# Computed defect formation energy and outward shift of the neighbours for silicon vacancies in crystals that contain carbon

We ran PET-OMat-S calculations in UPET 0.3.1 for 9 silicon vacancies in crystals that contain carbon. The table shows the resulting defect formation energy and outward shift of the neighbours.

```
crystal	crystal structure	defect	defect formation energy (eV)	mean outward shift of neighbours (Å)
Si8Ge7C	C2	Si vacancy (site 3 of 4), cell of 31 atoms	2.380	0.460
Si7SnC8	Cm	Si vacancy (site 3 of 7), cell of 31 atoms	6.647	0.435
Si6GeC5	Cm	Si vacancy (site 4 of 6), cell of 35 atoms	4.259	0.242
ZrSi5C6	R3	Si vacancy (site 3 of 3), cell of 23 atoms	7.390	0.125
Si4Ge3Sn2C3	P3m1	Si vacancy (site 2 of 4), cell of 35 atoms	1.918	0.111
Si8GeC3	P3m1	Si vacancy (site 6 of 8), cell of 35 atoms	-1.395	0.068
Si4GeC3	Amm2	Si vacancy (next to 3 C), cell of 31 atoms	-0.389	0.068
Si2GeC	Pmm2	Si vacancy (next to 4 Ge), cell of 31 atoms	0.286	-0.312
Si6Ge5C	Cm	Si vacancy (site 3 of 4), cell of 35 atoms	1.815	-0.350
```

Across the table, the outward shift of the neighbours ranges from -0.350 Å for the Si vacancy in Si6Ge5C to 0.460 Å for the Si vacancy in Si8Ge7C. Crystals with a larger outward shift of the neighbours mostly have a higher defect formation energy as well. The trend fails for the Si vacancy in Si8Ge7C and the Si vacancy in ZrSi5C6. The Si vacancy in Si8Ge7C has the larger outward shift of the neighbours of the two, 0.460 Å against 0.125 Å. Still, its defect formation energy is lower, at 2.380 eV against 7.390 eV.